The table lists minimum optical phonon frequency and bulk modulus for 9 crystals of three elements, calculated with PET-OMat-S in UPET 0.3.1. Unlike the other columns, mean atomic mass is fixed by the formula.

```
crystal   structure  min. optical phonon at Γ (cm⁻¹)  mean atomic mass (u)  bulk modulus (GPa)
Gd2SiGe        Amm2                            82.50                 103.8               64.49
Al8Si3C3       C2/m                           −86.78                  24.0               92.39
CoAg2Au        Pmm2                            61.23                 117.9              112.42
ScBiN2         C2/m                            44.23                  70.5              132.45
Fe3CoPd3         Cm                            90.27                  78.0              139.37
Hf5Al2C3       R-3m                            44.35                  98.2              148.39
MnRh2Sn     Heusler                           143.32                  94.9              166.86
Co2Cu2Pt        R3m                            58.67                  88.0              177.04
NbRuN2         P2/m                          −226.07                  55.5              257.65
```

At the top of the bulk modulus range is NbRuN2 with 257.65 GPa. At the bottom is Gd2SiGe with 64.49 GPa. Mean atomic mass and bulk modulus show no clear relation in this table.

A minus sign in the phonon frequency column denotes an imaginary frequency, which indicates that the structure is not stable in its current form.